### Densities of states near the Fermi level of crystals that contain oxygen

This table holds calculated densities of states near the Fermi level for 18 crystals that contain oxygen. The method is HSE06, the unnamed program. The structures were relaxed beforehand with r2SCAN. The formula alone fixes the mean atomic mass, so it is not a result of the calculations.

| crystal | structure | DOS within 0.2 eV of the Fermi level (states/eV per atom) | mean atomic mass (u) |
|---|---|---|---|
| ZrO | P-62m | 0.018 | 54 |
| Mo2O3 | R-3c | 0.110 | 48 |
| Zr3O2 | R-3c | 0.133 | 61 |
| BaSrTiNbO6 | F-43m | 0.185 | 46 |
| RuO2 | rutile | 0.193 | 44 |
| NiMoO3 | R-3 | 0.215 | 41 |
| Sr2Cu3O5 | Cmmm | 0.251 | 45 |
| MoGeO2 | R-3m | 0.262 | 50 |
| SrLaZr2O6 | I-42m | 0.266 | 50 |
| Sc2O | I4_1/amd | 0.297 | 35 |
| Ba2IrO4 | I4/mmm | 0.410 | 76 |
| Hf4O | Pm-3m | 0.478 | 146 |
| Mg2Sc6O | Fm-3m | 0.705 | 37 |
| La2YO2 | I4/mmm | 0.756 | 80 |
| Sc6Ga2O | Fm-3m | 0.817 | 47 |
| Sc6Al2O | Fm-3m | 0.821 | 38 |
| Sc6In2O | Fm-3m | 0.866 | 57 |
| Y6O | P-31m | 1.154 | 78 |

Across this table, density of states near the Fermi level and mean atomic mass are not clearly related. The series Sc6Al2O 0.821 states/eV per atom, Sc6Ga2O 0.817 states/eV per atom, Sc6In2O 0.866 states/eV per atom replaces one element by the next in its group, yet the density of states near the Fermi level follows no single direction. The highest density of states near the Fermi level in the table belongs to Y6O, 1.154 states/eV per atom, the lowest to ZrO, 0.018 states/eV per atom.